Computed minimum direct gap and formation energy for crystals of space group Pmm2 that contain selenium

The table lists the minimum direct gap and formation energy of 8 crystals of space group Pmm2 that contain selenium, calculated with PBE in GPAW. The mean atomic mass is not a calculated result but follows directly from the chemical formula.

```
crystal      minimum direct gap (eV)  mean atomic mass (u)  formation energy (eV/atom)
MgCdHg2Se4                     0.199                   107                     -0.5852
Zr3HfSe8                       0.466                    90                     -1.0752
MgCd2HgSe4                     0.492                    96                     -0.6847
Ge8Te3Se3S2                    0.530                    79                     -0.1401
Zn3CdTeSe3                     0.708                    84                     -0.6130
CsLuTeSe                       1.553                   129                     -1.2592
RbLuTeSe                       1.653                   117                     -1.2551
KLuTeSe                        1.802                   105                     -1.2666
```

A higher formation energy is, for the most part, accompanied by a smaller minimum direct gap. Ge8Te3Se3S2 and Zr3HfSe8 run against this tendency. The formation energy of Ge8Te3Se3S2 is higher (-0.1401 eV/atom against -1.0752 eV/atom), yet its minimum direct gap is larger (0.530 eV against 0.466 eV). Of all entries, the minimum direct gap is largest for KLuTeSe, at 1.802 eV, and smallest for MgCdHg2Se4, at 0.199 eV.